# Table of density, elastic constant C33 and mean nearest-neighbour distance for crystals of three elements

My calculations with MACE-MPA-0 in MACE gave the density, elastic constant C33 and mean nearest-neighbour distance of the 10 crystals of three elements shown in the table.

<table>
<tr><th>crystal</th><th>structure</th><th>density (g/cm³)</th><th>C33 (GPa)</th><th>mean nearest-neighbour distance (Å)</th></tr>
<tr><td>HfW4C5</td><td>P-6m2</td><td>15.1</td><td>758</td><td>2.197</td></tr>
<tr><td>CoIrRu</td><td>P3m1</td><td>14.7</td><td>488</td><td>2.595</td></tr>
<tr><td>Ta2WN3</td><td>P-6</td><td>15.0</td><td>476</td><td>2.048</td></tr>
<tr><td>Al2Pt9Ge</td><td>P4/mmm</td><td>17.1</td><td>291</td><td>2.764</td></tr>
<tr><td>ScAuS2</td><td>R-3m</td><td>5.5</td><td>275</td><td>2.379</td></tr>
<tr><td>MnCo4Ni3</td><td>P-4m2</td><td>8.7</td><td>273</td><td>2.488</td></tr>
<tr><td>Ni4PtSi5</td><td>P4/mmm</td><td>8.0</td><td>194</td><td>2.470</td></tr>
<tr><td>LaY3P4</td><td>I4/mmm</td><td>4.6</td><td>191</td><td>2.859</td></tr>
<tr><td>AlCoCu2</td><td>P4/mmm</td><td>7.3</td><td>184</td><td>2.501</td></tr>
<tr><td>NaGaSi</td><td>P4/nmm</td><td>3.2</td><td>62</td><td>2.742</td></tr>
</table>

At the top of the range for elastic constant C33 is HfW4C5 with 758 GPa, and at the bottom is NaGaSi with 62 GPa. As far as I can see, the elastic constant C33 tends to be higher where the density is higher, with some exceptions.

I noticed at least one case that does not fit. With 17.1 g/cm³, the density of Al2Pt9Ge is higher than the 14.7 g/cm³ of CoIrRu, but the elastic constant C33 of Al2Pt9Ge is lower, at 291 GPa against 488 GPa. The density is almost equal for HfW4C5 (15.1 g/cm³) and Ta2WN3 (15.0 g/cm³). Their elastic constant C33, however, differs clearly: 758 GPa for HfW4C5 and 476 GPa for Ta2WN3.